The rows hold 7 crystals of space group P3m1 that contain arsenic. Their minimum direct gaps are calculated values, obtained with HSE06 in PySCF. The structures were relaxed beforehand with PBE. The mean atomic masses need no calculation. The formulas fix them.

| crystal | mean atomic mass (u) | minimum direct gap (eV) |
|---|---|---|
| In3As2P | 88 | 0.20 |
| In3AsP2 | 80 | 0.54 |
| AlIn2As3 | 80 | 0.62 |
| Al2GaSb2As | 74 | 0.65 |
| Ga3As2P | 65 | 1.19 |
| Ga3AsP2 | 58 | 1.68 |
| Al3AsP2 | 36 | 3.12 |

At the top for minimum direct gap stands Al3AsP2, with 3.12 eV. At the bottom stands In3As2P, with 0.20 eV. Where the mean atomic mass is higher, the minimum direct gap is mostly smaller. Of the crystals, 3 contain indium. Their mean minimum direct gap is 0.45 eV, against 1.66 eV for the others. Down one group of the periodic table: Al3AsP2 3.12 eV, Ga3AsP2 1.68 eV, In3AsP2 0.54 eV. The minimum direct gap falls at each step.